For 11 crystals of space group F-43m that contain platinum, the Fermi velocity, lattice parameter a and density of states near the Fermi level were calculated with PBEsol in VASP 6.6.1 and collected in the table below. The mean atomic mass was not a calculated result. It followed directly from the chemical formula.

<table>
<tr><th>crystal</th><th>mean Fermi velocity (×10⁵ m/s)</th><th>mean atomic mass (u)</th><th>a (Å)</th><th>DOS within 0.2 eV of the Fermi level (states/eV per atom)</th></tr>
<tr><td>Li2AlPt</td><td>8.66</td><td>58.99</td><td>5.9932</td><td>0.34</td></tr>
<tr><td>Li2GaPt</td><td>8.70</td><td>69.67</td><td>5.9854</td><td>0.33</td></tr>
<tr><td>Li2InPt</td><td>8.79</td><td>80.95</td><td>6.2899</td><td>0.35</td></tr>
<tr><td>MnAlFePt</td><td>1.52</td><td>83.21</td><td>5.8773</td><td>0.59</td></tr>
<tr><td>TiCu2Pt</td><td>3.36</td><td>92.51</td><td>5.9984</td><td>0.83</td></tr>
<tr><td>LiGaAgPt</td><td>10.01</td><td>94.90</td><td>6.1789</td><td>0.32</td></tr>
<tr><td>FePd2Pt</td><td>2.99</td><td>115.94</td><td>6.1095</td><td>0.80</td></tr>
<tr><td>GaCdAgPt</td><td>10.05</td><td>121.27</td><td>6.4076</td><td>0.33</td></tr>
<tr><td>LaCdCuPt</td><td>5.97</td><td>127.49</td><td>6.8568</td><td>0.48</td></tr>
<tr><td>Ag2PtSn</td><td>9.57</td><td>132.38</td><td>6.5114</td><td>0.35</td></tr>
<tr><td>CdPtRhBi</td><td>3.46</td><td>154.84</td><td>6.6190</td><td>0.90</td></tr>
</table>

No crystal in the table exceeded GaCdAgPt in Fermi velocity, which came to 10.05 ×10⁵ m/s, and none fell below MnAlFePt, at 1.52 ×10⁵ m/s. The crystals with the higher Fermi velocity generally had the lower density of states near the Fermi level. Compared with MnAlFePt, CdPtRhBi had a higher Fermi velocity, 3.46 ×10⁵ m/s against 1.52 ×10⁵ m/s, but a higher density of states near the Fermi level, 0.90 states/eV per atom against 0.59 states/eV per atom, contrary to the tendency. Where a single element was replaced by the one below it in its group, the Fermi velocity increased each time (Li2AlPt 8.66 ×10⁵ m/s, Li2GaPt 8.70 ×10⁵ m/s, Li2InPt 8.79 ×10⁵ m/s). For the 3 crystals that contain silver, the mean Fermi velocity came to 9.88 ×10⁵ m/s. The remaining crystals averaged 5.43 ×10⁵ m/s.